### Calculated electron affinity, ionisation energy and band gap of films that contain oxygen

All electron affinity, ionisation energy and band gap values for the 12 films that contain oxygen below were calculated in VASP 6.6.1 at the PBE+D3 level. The calculations start from structures that had already been relaxed with PBEsol.

```
crystal         crystal structure    film  electron affinity (eV)  ionisation energy (eV)  band gap (eV)
Li2CdSiO4(100)               C2/m   4.8 Å                   1.096                     3.2           2.15
Ba2PbO4(001)               I4/mmm   6.6 Å                   2.138                     3.8           1.64
InCu3O2(0001)                R-3m  13.0 Å                   3.982                     4.3           0.30
Cu2O(111)                   Pn-3m  12.2 Å                   4.241                     4.7           0.50
TeO2(001)                P4_32_12   9.3 Å                   2.738                     5.2           2.46
Zn3CdO4(11-20)               P3m1   8.2 Å                   4.848                     5.8           1.00
Al2O3(11-20)                  R3m   9.0 Å                   3.324                     6.7           3.36
CaSb2O6(11-20)              P-31m  10.5 Å                   5.323                     7.2           1.85
SiO2(001)                P4_12_12   8.8 Å                   4.396                     8.1           3.67
GaPO4(110)                 C222_1   9.9 Å                   4.136                     8.1           3.96
GeO2(100)                  rutile   6.6 Å                   6.052                     8.5           2.40
SiGeO4(110)                I4_1md   8.6 Å                   5.518                     8.5           2.96
```

The ionisation energy and the electron affinity tend to rise together: where the ionisation energy is higher, the electron affinity is mostly larger too. This is not without exceptions. Al2O3(11-20), whose ionisation energy of 6.7 eV is higher than that of Cu2O(111) (4.7 eV), has an electron affinity of 3.324 eV, which is smaller than the 4.241 eV of Cu2O(111).